Results of a calculation of volume per atom and density for crystals of space group Pmmn

In a series of UPET calculations with PET-OMat-S, the volume per atom and density were determined for 16 crystals of space group Pmmn, and the table summarizes the outcome. The mean atomic mass in the table is not a result of the calculations but follows directly from the chemical formula.

```
crystal,mean atomic mass (u),volume per atom (Å³),density (g/cm³)
ScTiN2,30.21,10.5,4.80
Sc4GaInN6,37.37,11.5,5.38
NiSi,43.39,11.6,6.23
AlCu3,54.41,12.4,7.31
ZrHfO4,55.62,11.4,8.10
HfNbO4,55.90,11.1,8.34
Nb2SiC,56.48,14.4,6.51
VNi3,56.76,11.2,8.45
NbNi3,67.25,12.4,9.03
Ni3Sn,73.70,12.9,9.48
TaNi3,89.26,12.3,12.07
HfTaN2,96.86,11.2,14.41
CuAg2Sn,99.50,17.9,9.23
Sn,118.71,27.9,7.07
RhIr,147.56,14.3,17.19
Au3Bi,199.97,21.4,15.50
```

On the whole, the mean atomic mass is higher where the volume per atom is larger, even if not every pair of crystals follows this pattern. Not all crystals follow the trend, as AlCu3 and HfTaN2 show. The volume per atom is larger for AlCu3 (12.4 Å³ versus 11.2 Å³), but the mean atomic mass of AlCu3, 54.41 u, is lower than that of HfTaN2, 96.86 u. A second departure from this tendency appears for Sc4GaInN6 and HfNbO4: although Sc4GaInN6 has the larger volume per atom (11.5 Å³ against 11.1 Å³), its mean atomic mass of 37.37 u is lower than the 55.90 u found for HfNbO4. Within the table, Sn has the largest volume per atom, at 27.9 Å³, while ScTiN2 has the smallest, at 10.5 Å³.